The table lists the electronic permittivity, static permittivity and minimum direct gap of 8 crystals of two elements, calculated with PBEsol+D3(BJ) in VASP.

```
crystal            electronic relative permittivity  static relative permittivity  minimum direct gap (eV)
RbBr (CsCl type)                               3.12                             7                    4.440
CaO (rock salt)                                3.89                            15                    3.882
BN (wurtzite)                                  4.63                             7                    8.254
La2O3 (P-3m1)                                  4.92                            24                    3.862
TeO3 (R-3c)                                    5.22                            14                    1.464
AlP (zinc blende)                              8.29                            10                    3.351
AlP (wurtzite)                                 8.39                            11                    2.408
GaP (zinc blende)                             10.43                            12                    2.030
```

Where the minimum direct gap is larger, the electronic permittivity is usually lower, although the relation is not strict. AlP (wurtzite) does not follow this pattern: its minimum direct gap is larger than that of TeO3 (2.408 eV against 1.464 eV), yet its electronic permittivity is higher (8.39 against 5.22). The minimum direct gap ranges from 1.464 eV for TeO3 to 8.254 eV for BN.